# Calculated effective electron mass, minimum direct gap and formation energy of crystals that contain scandium

For 10 crystals that contain scandium, the effective electron mass, minimum direct gap and formation energy were calculated with r2SCAN using VASP 6.6.1, and the results are collected in the following table.

```
crystal             electron mass (mₑ)  minimum direct gap (eV)  formation energy (eV/atom)
ScAlO3 (Imma)                     1.62                      4.0                      -3.541
Sc2Ti2O7 (Fd-3m)                  1.21                      2.8                      -3.532
YScSi2O7 (C2)                     1.92                      5.5                      -3.517
La2ScAl3O9 (P-3m1)                0.90                      2.6                      -3.513
LaScTaNbO8 (P2)                   2.11                      4.2                      -3.443
Sc5Al3N8 (P3m1)                   0.63                      2.3                      -1.786
Y2Sc2GaN5 (R3m)                   0.32                      1.6                      -1.654
Sc2BN3 (P6_3mc)                   0.35                      2.7                      -1.150
ScInN2 (Pmc2_1)                   0.35                      2.6                      -1.021
ScGa5N6 (P-4m2)                   0.21                      2.3                      -0.836
```

A tendency can be seen for the formation energy to be lower in crystals whose effective electron mass is larger. For LaScTaNbO8 and Sc2Ti2O7 the tendency does not hold. With 2.11 mₑ, the effective electron mass of LaScTaNbO8 is larger than the 1.21 mₑ of Sc2Ti2O7, yet its formation energy, -3.443 eV/atom, is higher than -3.532 eV/atom. A mean formation energy of -3.509 eV/atom is found for the 5 crystals that contain oxygen, compared with -1.289 eV/atom for the others. The formation energy spans from -3.541 eV/atom for ScAlO3 up to -0.836 eV/atom for ScGa5N6. These calculations leave open whether each crystal can be made. Several may exist only on paper.